Density, band gap, mean nearest-neighbour distance and electronic permittivity across crystals that contain bromine

This entry covers 8 crystals that contain bromine. Their density, band gap, mean nearest-neighbour distance and electronic permittivity come from r2SCAN calculations run in the unnamed plane-wave code.

| crystal | density (g/cm³) | band gap (eV) | mean nearest-neighbour distance (Å) | electronic relative permittivity |
|---|---|---|---|---|
| K4Br3Cl (Pm-3m) | 2.56 | 5.212 | 3.269 | 2.39 |
| K2Na3Br5 (I4/mmm) | 2.97 | 4.803 | 2.985 | 2.59 |
| Mg2BrCl3 (P-6m2) | 2.43 | 3.584 | 2.452 | 2.69 |
| MgBr2 (rutile) | 3.80 | 4.016 | 2.650 | 3.33 |
| Cs4Sn4Br5Cl7 (Pm) | 3.95 | 3.231 | 2.902 | 3.56 |
| CsRbPb2Br6 (Pmn2_1) | 4.96 | 3.246 | 3.103 | 3.67 |
| MgPb2Br6 (P-31m) | 5.20 | 2.715 | 2.786 | 4.40 |
| Bi2IBrO2 (Pmn2_1) | 7.42 | 2.437 | 2.496 | 6.29 |

Bi2IBrO2 has the highest density in the table, at 7.42 g/cm³, and Mg2BrCl3 the lowest, at 2.43 g/cm³. As a rule, the electronic permittivity and the density go up together here, though not in every case. Mg2BrCl3 does not fit this tendency. Its electronic permittivity is higher than that of K4Br3Cl (2.69 against 2.39), yet its density is lower (2.43 g/cm³ against 2.56 g/cm³). For the 3 crystals that contain chlorine, the mean density is 2.98 g/cm³, while the other crystals average 4.87 g/cm³.